The minimum direct gaps of crystals that contain potassium

Using GPAW 26.7.0, the minimum direct gaps of 7 crystals that contain potassium were calculated with GLLB-SC. The results are set out in the table below. The geometries were not relaxed with the method used here but beforehand with PBEsol. Unlike the other columns, the mean atomic mass was not calculated but taken from the formula.

| crystal | mean atomic mass (u) | minimum direct gap (eV) |
|---|---|---|
| K2AuBi (Cmcm) | 121 | 2.29 |
| K3Sb (P6_3/mmc) | 60 | 2.45 |
| K4ZnAs2 (R-3m) | 53 | 2.78 |
| Cs2RbKS6 (Cm) | 58 | 3.02 |
| K4ZnP2 (R-3m) | 41 | 3.33 |
| CsKH2F4 (I422) | 31 | 12.01 |
| CsKHfF6 (P3m1) | 52 | 12.12 |

By and large, the minimum direct gap falls as the mean atomic mass rises in this table, so that a higher mean atomic mass usually means a smaller minimum direct gap. Compare Cs2RbKS6 with K4ZnAs2. The mean atomic mass of Cs2RbKS6 is 58 u, that of K4ZnAs2 53 u, and yet the minimum direct gap of Cs2RbKS6 (3.02 eV) is larger than that of K4ZnAs2 (2.78 eV).

The largest minimum direct gap in the table belongs to CsKHfF6, at 12.12 eV, and the smallest to K2AuBi, at 2.29 eV. If we separate the 3 crystals that contain caesium from the rest, we find a mean minimum direct gap of 9.05 eV for them and of 2.71 eV for the others.